**Crystals of two elements and their linear thermal expansion coefficient at 300 K, elastic constant C11 and elastic constant C12**

Below are 7 crystals of two elements. For each, the linear thermal expansion coefficient at 300 K, elastic constant C11 and elastic constant C12 are given. The values come from PET-OMAD-S calculations in UPET.

| crystal | structure | linear thermal expansion at 300 K (×10⁻⁶/K) | C11 (GPa) | C12 (GPa) |
|---|---|---|---|---|
| BeNi | CsCl type | 10.7 | 236.61 | 148.7 |
| Ga3Pt2 | P-3m1 | 12.3 | 187.07 | 102.1 |
| HfAg | P4/nmm | 10.3 | 161.39 | 115.8 |
| NiCu2 | fluorite | 6.2 | 136.86 | 132.5 |
| AuSb2 | Pa-3 | 10.3 | 120.78 | 62.0 |
| BeTe | zinc blende | 7.0 | 94.39 | 40.2 |
| SiSn | zinc blende | 5.0 | 83.84 | 42.5 |

The elastic constant C11 and the linear thermal expansion coefficient at 300 K tend to rise together. A higher elastic constant C11 usually comes with a larger linear thermal expansion coefficient at 300 K. Not every pair fits. For BeNi the elastic constant C11 is 236.61 GPa and the linear thermal expansion coefficient at 300 K is 10.7 ×10⁻⁶/K. For Ga3Pt2 they are 187.07 GPa and 12.3 ×10⁻⁶/K. The linear thermal expansion coefficient at 300 K of BeNi is smaller, although its elastic constant C11 is higher. Ga3Pt2 has the largest linear thermal expansion coefficient at 300 K in the table, 12.3 ×10⁻⁶/K. SiSn has the smallest linear thermal expansion coefficient at 300 K, 5.0 ×10⁻⁶/K.